We calculated the lattice parameter c, volume per atom and density of 6 crystals of the NiAs type that contain selenium with SevenNet-l3i5, using SevenNet 0.13.0. The results are shown in the table below. The mean atomic mass is not a result of the calculations. It follows directly from the chemical formula.

| crystal | c (Å) | mean atomic mass (u) | volume per atom (Å³) | density (g/cm³) |
|---|---|---|---|---|
| ZnSe | 6.2409 | 72 | 19.4 | 6.18 |
| PdSe | 5.8578 | 93 | 19.0 | 8.12 |
| MnSe | 5.9564 | 67 | 19.2 | 5.80 |
| NiSe | 5.2059 | 69 | 15.4 | 7.42 |
| CoSe | 5.2165 | 69 | 14.6 | 7.85 |
| TiSe | 6.8288 | 63 | 17.3 | 6.10 |

Among these crystals, the density is highest for PdSe, where it reaches 8.12 g/cm³. It is lowest for MnSe, at 5.80 g/cm³. There is a tendency in the table: where the density is higher, the mean atomic mass is usually higher as well. It is a tendency, not a strict law, so some crystals may not follow it. CoSe does not follow this pattern. Its density of 7.85 g/cm³ is higher than the 6.18 g/cm³ of ZnSe, yet its mean atomic mass, 69 u, is lower than that of ZnSe (72 u). Although the atoms in ZnSe are heavier than those in CoSe, ZnSe is still the less dense of the two. This follows from density being the mean atomic mass divided by the volume per atom: in ZnSe each atom takes up 19.4 Å³, compared with 14.6 Å³.